# The mean nearest-neighbour distance, Debye temperature, estimated Vickers hardness and longitudinal speed of sound of crystals that contain silicon

The table below lists the mean nearest-neighbour distance, Debye temperature, estimated Vickers hardness and longitudinal speed of sound of 17 crystals that contain silicon. All values were calculated with GFN1-xTB using tblite.

```
crystal    structure  mean nearest-neighbour distance (Å)  elastic Debye temperature (K)  estimated Vickers hardness (GPa)  longitudinal speed of sound (km/s)
Si9GeSn6         R3m                               2.4828                          189.2                                 2                               4.252
Si3Ge6Sn5        R3m                               2.5212                          218.3                                 3                               4.213
Si2GeSn3       I-4m2                               2.5806                          233.3                                 3                               4.413
Si4GeSn3          P2                               2.4763                          254.8                                 3                               4.672
Si3Ge4Sn3        R3m                               2.5171                          255.4                                 4                               4.510
Si6GeSn5        P31m                               2.4664                          265.6                                 4                               4.878
Si3Ge4Sn3         Cm                               2.5095                          275.1                                 4                               4.737
Si2Ge3Sn          Cm                               2.4680                          308.7                                 5                               5.087
Si2GeSn         P31m                               2.4593                          317.5                                 5                               5.377
Si5Ge3Sn2         Cm                               2.4543                          336.5                                 5                               5.522
Si6Ge5Sn          Cm                               2.4421                          351.2                                 5                               5.675
Si6Ge7Sn          R3                               2.4661                          353.1                                 6                               5.614
Si6Ge5Sn        P31m                               2.4551                          357.4                                 5                               5.740
SiGe            Pmma                               2.4451                          380.1                                 6                               5.960
Si9Ge5            Cm                               2.4417                          421.2                                 6                               6.487
Si4Ge3C        P-43m                               2.2021                          440.4                                 7                               6.652
Si7Sn          I-42m                               2.4272                          440.4                                 6                               7.002
```

At one end of the range lies Si2GeSn3, with a mean nearest-neighbour distance of 2.5806 Å, and at the other end lies Si4Ge3C, with a mean nearest-neighbour distance of 2.2021 Å. Crystals with a higher longitudinal speed of sound tend to have a smaller mean nearest-neighbour distance. An exception is provided by Si3Ge4Sn3 (R3m) and Si9GeSn6. The longitudinal speed of sound is higher for Si3Ge4Sn3 (R3m), at 4.510 km/s compared with 4.252 km/s, yet the mean nearest-neighbour distance of Si3Ge4Sn3 (R3m) is larger, at 2.5171 Å compared with 2.4828 Å.